**Elastic constant C11, mean nearest-neighbour distance, formation energy and minimum optical phonon frequency of crystals that contain aluminium: calculated values**

Scope: 11 crystals that contain aluminium. Quantities: elastic constant C11, mean nearest-neighbour distance, formation energy and minimum optical phonon frequency. Method: SevenNet-0, run in SevenNet 0.13.0.

| crystal | structure | C11 (GPa) | mean nearest-neighbour distance (Å) | formation energy (eV/atom) | min. optical phonon at Γ (cm⁻¹) |
|---|---|---|---|---|---|
| AlB4N5 | R3m | 648.7 | 1.568 | -1.04 | 157.53 |
| ScAl4GaN6 | P3m1 | 311.4 | 1.927 | -1.30 | 79.27 |
| LuYAl2O6 | P-3m1 | 246.9 | 1.941 | -3.31 | 93.33 |
| AlGaIn2O6 | P-6m2 | 255.3 | 1.985 | -2.03 | 82.70 |
| ScAlIn2O6 | P-6m2 | 256.7 | 2.023 | -2.41 | 77.93 |
| Al3In5P8 | R3m | 109.6 | 2.466 | -0.35 | 29.58 |
| MnAl4CoNi4 | P4mm | 166.3 | 2.476 | -0.54 | 68.23 |
| AlGa2SbAs2 | P3m1 | 85.1 | 2.509 | -0.31 | 47.75 |
| Al4Sb3As | P-43m | 73.2 | 2.584 | -0.25 | 74.40 |
| Y2Al8Co | P4/mmm | 115.1 | 2.743 | -0.47 | 66.50 |
| Zr3AlIn2 | P4/mmm | 104.1 | 3.033 | -0.40 | 62.10 |

- The elastic constant C11 is highest for AlB4N5, at 648.7 GPa, and lowest for Al4Sb3As, at 73.2 GPa.
- Sorting by elastic constant C11 shows a tendency: a higher elastic constant C11 is usually paired with a smaller mean nearest-neighbour distance.
- Compare ScAlIn2O6 and LuYAl2O6. The elastic constant C11 is 256.7 GPa for ScAlIn2O6 and 246.9 GPa for LuYAl2O6, and the mean nearest-neighbour distance is 2.023 Å for ScAlIn2O6 and 1.941 Å for LuYAl2O6. The crystal with the higher elastic constant C11 thus has the larger mean nearest-neighbour distance, against the tendency.

Calculations of this kind say nothing about whether each crystal can be made, and some of these crystals exist only on paper.